Computed lattice parameter a, Young's modulus and elastic constant C44 of selected crystals with the zinc-blende structure

The table lists the lattice parameter a, Young's modulus and elastic constant C44 of 8 crystals with the zinc-blende structure, calculated with RPBE in SIESTA 5.4.2.

```
crystal   a (Å)  Young's modulus (GPa)  C44 (GPa)
SiC      4.4085                 438.51      242.1
SiGe     5.6753                 136.10       69.7
TiC      4.7597                 113.11       61.8
ZnTe     6.2516                  57.40       29.8
MgSe     6.0902                  50.33       26.6
HgSe     6.2752                  32.72       19.5
MgTe     6.5965                  36.47       19.3
CdTe     6.7553                  29.06       15.4
```

Crystals with a higher elastic constant C44 tend to have a smaller lattice parameter a, although not without exception. One deviation concerns SiGe and TiC: with 69.7 GPa against 61.8 GPa, SiGe has the higher elastic constant C44, yet its lattice parameter a, 5.6753 Å, is larger than the 4.7597 Å of TiC. The largest lattice parameter a in the table is found for CdTe, with 6.7553 Å. The smallest lattice parameter a is that of SiC, with 4.4085 Å. For the 3 crystals that contain tellurium, the mean lattice parameter a is 6.5345 Å. For the remaining crystals it is 5.4418 Å.